Volume per atom and longitudinal speed of sound of crystals of three elements

This table gathers 9 crystals of three elements and gives the volume per atom and longitudinal speed of sound of each, as MACE-MPA-0 predicts them in MACE 0.3.16.

| crystal | structure | volume per atom (Å³) | longitudinal speed of sound (km/s) |
|---|---|---|---|
| MgZn3O4 | Pm-3m | 10.079 | 6.850 |
| Ga4InN5 | R-3m | 10.341 | 6.671 |
| NbGeO4 | R-3m | 10.632 | 7.153 |
| Hg2Ir2O7 | Fd-3m | 12.689 | 4.823 |
| Ca3ZnO4 | R-3m | 13.028 | 6.663 |
| Sn2SO3 | R-3m | 17.088 | 4.609 |
| Ga4SiPb | R3m | 22.003 | 2.749 |
| LiInSn | half-Heusler | 25.849 | 2.880 |
| Na5InSe4 | P2_1/m | 27.087 | 3.122 |

The table shows an opposing tendency: a larger volume per atom usually goes with a lower longitudinal speed of sound. Compare Na5InSe4 with Ga4SiPb. The volume per atom is larger for Na5InSe4, 27.087 Å³ against 22.003 Å³, and still the longitudinal speed of sound of Na5InSe4 is higher: 3.122 km/s against 2.749 km/s. The longitudinal speed of sound ranges from 2.749 km/s for Ga4SiPb up to 7.153 km/s for NbGeO4. The 5 crystals that contain oxygen have a mean longitudinal speed of sound of 6.020 km/s, while the others average 3.856 km/s.